**Results for crystals that contain lithium: density and volume per atom**

The density and volume per atom of 16 crystals that contain lithium were computed at the MACE-MPA-0 level with MACE 0.3.16. The table below collects the results. Mean atomic masses were taken from the formulas and did not come from the calculations.

```
crystal,structure,mean atomic mass (u),density (g/cm³),volume per atom (Å³)
Li8TiSnO8,Amm2,19.45,3.0,10.7
LiSi2,CdI2 type,21.04,1.9,18.9
Li2TiCoO4,P-1,23.08,4.2,9.2
Li4SnO4,I4/m,23.39,3.4,11.5
Li3As,Fm-3m,23.94,2.7,14.6
Li6PbO5,I4mm,27.40,4.4,10.4
NaLiLa2Ti4O12,P1,34.56,4.8,11.8
LiZn,Cmmm,36.16,4.0,15.2
Li3AlGa2Se3S3,Cm,43.36,4.0,17.9
Li4Cd2GeSnS8,Pm,43.77,3.2,22.7
LiTaO3,Cmcm,47.18,5.3,14.8
LiYHf2O6,P4/mmm,54.88,6.8,13.4
CaLi2ZrAs4,P4mm,55.61,4.8,19.2
SrLi2Ta2S7,I4/mmm,57.32,4.4,21.8
LiYSe2,R-3m,63.45,4.5,23.4
LiInTe2,Fd-3m,94.24,5.7,27.5
```

A higher mean atomic mass generally went together with a higher density. One exception was Li4Cd2GeSnS8: its mean atomic mass was higher than that of Li2TiCoO4 (43.77 u against 23.08 u), yet its density was lower (3.2 g/cm³ against 4.2 g/cm³). For Li4Cd2GeSnS8 the atoms were heavier on average than for Li2TiCoO4, but they took up more room (22.7 Å³ against 9.2 Å³), and this made Li4Cd2GeSnS8 the less dense one.